**Computed maximum gap near the Fermi level, distance to the site's neighbours and change in volume per atom of selected point defects in crystals that contain sulfur**

The table below gives the maximum gap near the Fermi level, distance to the site's neighbours and change in volume per atom of 11 point defects in crystals that contain sulfur, which I calculated with r2SCAN in the unnamed plane-wave code.

```json
[
  {"crystal": "Ge2Se3S", "crystal structure": "C2", "defect": "16.7% As", "max. gap near the Fermi level (eV)": 0.63, "mean distance to neighbours (Å)": 2.44, "change in volume (%)": -2.4},
  {"crystal": "MgS", "crystal structure": "P6_3mc", "defect": "Li-doped, cell of 48 atoms", "max. gap near the Fermi level (eV)": 3.91, "mean distance to neighbours (Å)": 2.46, "change in volume (%)": -0.1},
  {"crystal": "RuS2", "crystal structure": "Pa-3", "defect": "I-doped, cell of 48 atoms", "max. gap near the Fermi level (eV)": 0.50, "mean distance to neighbours (Å)": 2.50, "change in volume (%)": 1.7},
  {"crystal": "CdSbS2Br", "crystal structure": "C2/m", "defect": "Al-doped, cell of 30 atoms", "max. gap near the Fermi level (eV)": 1.74, "mean distance to neighbours (Å)": 2.51, "change in volume (%)": 0.1},
  {"crystal": "SnS2", "crystal structure": "Fd-3m", "defect": "12.5% Au", "max. gap near the Fermi level (eV)": 0.52, "mean distance to neighbours (Å)": 2.51, "change in volume (%)": -1.0},
  {"crystal": "ZnS", "crystal structure": "P6_3mc", "defect": "16.7% Hg", "max. gap near the Fermi level (eV)": 1.39, "mean distance to neighbours (Å)": 2.52, "change in volume (%)": 4.9},
  {"crystal": "Cu2AgPS4", "crystal structure": "Pmn2_1", "defect": "Sb-doped, cell of 32 atoms", "max. gap near the Fermi level (eV)": 0.74, "mean distance to neighbours (Å)": 2.55, "change in volume (%)": 2.8},
  {"crystal": "Li2In2SeS3", "crystal structure": "C2", "defect": "25% Sn", "max. gap near the Fermi level (eV)": 1.58, "mean distance to neighbours (Å)": 2.62, "change in volume (%)": 1.7},
  {"crystal": "MgZnCd2S4", "crystal structure": "Pm", "defect": "25% Cl", "max. gap near the Fermi level (eV)": 1.01, "mean distance to neighbours (Å)": 2.69, "change in volume (%)": 1.9},
  {"crystal": "BaLaAlS4", "crystal structure": "P2_1/m", "defect": "Sc-doped, cell of 28 atoms", "max. gap near the Fermi level (eV)": 2.17, "mean distance to neighbours (Å)": 2.70, "change in volume (%)": -1.7},
  {"crystal": "PbS", "crystal structure": "rock salt", "defect": "3.7% Mg", "max. gap near the Fermi level (eV)": 0.79, "mean distance to neighbours (Å)": 2.74, "change in volume (%)": -1.2}
]
```

I find the largest value of distance to the site's neighbours for PbS with 3.7% Mg, 2.74 Å, and the smallest for Ge2Se3S with 16.7% As, 2.44 Å. For these crystals, distance to the site's neighbours and maximum gap near the Fermi level appear unrelated.